For 8 crystals that contain manganese, the maximum atomic spin moments were calculated with WC using SIESTA. The results are given in the table. Prior to these calculations, the crystal structures were relaxed with PBEsol. The mean atomic mass is not a calculated result but follows directly from the chemical formula.

| crystal | structure | max. spin moment of an atom (μB) | mean atomic mass (u) |
|---|---|---|---|
| MnS2 | Pa-3 | 1.15 | 39.69 |
| MnP | Pnma | 1.32 | 42.96 |
| MnAl4Co2Ni | Cmmm | 1.35 | 42.43 |
| TaMn6Al3As3 | P-6m2 | 2.07 | 62.79 |
| NbMnN | I4_1md | 2.21 | 53.95 |
| MnFeNiPd | Pmmm | 3.34 | 68.97 |
| Mn2PdPt | F-43m | 3.79 | 102.84 |
| MnAu4 | C2/m | 4.01 | 168.56 |

The largest maximum atomic spin moment in the table is found for MnAu4, with 4.01 μB. The smallest maximum atomic spin moment is that of MnS2, with 1.15 μB. With some exceptions, the crystals with a larger maximum atomic spin moment are also those with a higher mean atomic mass. Compared with MnP, MnAl4Co2Ni has a larger maximum atomic spin moment (1.35 μB against 1.32 μB) and nevertheless a lower mean atomic mass (42.43 u against 42.96 u).